### Densities in a set of crystals of space group Imm2

Using VASP 6.6.1 with MS2, the densities of 10 crystals of space group Imm2 were calculated, and they are listed in the following table. The column for mean atomic mass follows from the formula of each crystal and does not depend on the calculations.

```
crystal,density (g/cm³),mean atomic mass (u)
Hg5Te2Se2S,7.86,144.8
GeSn2Pb3,7.24,155.3
YScInN3,6.24,48.5
AlGa2Sb2As,5.06,80.8
Si3Ge3Sn4,4.89,77.7
Al3Ga2Sb4As,4.69,78.2
Al3Ga2AsN4,4.62,35.1
Si3GeSn2,4.34,65.7
MgSiO3,3.88,20.1
Al3Ga2AsP4,3.35,41.9
```

- Among these crystals, the density is highest for Hg5Te2Se2S (7.86 g/cm³) and lowest for Al3Ga2AsP4 (3.35 g/cm³).
- The mean atomic mass and the density tend to rise together: a higher mean atomic mass usually goes with a higher density.
- The tendency does not hold for Al3Ga2Sb4As and YScInN3. Although the mean atomic mass of Al3Ga2Sb4As is higher (78.2 u against 48.5 u), its density is lower (4.69 g/cm³ against 6.24 g/cm³).
- Compared with YScInN3, the crystal Al3Ga2Sb4As has heavier atoms but still the lower density. Its larger volume per atom, 27.7 Å³ against 12.9 Å³, accounts for this.
- For the 4 crystals that contain arsenic, the mean density comes to 4.43 g/cm³. The remaining crystals have a mean of 5.74 g/cm³.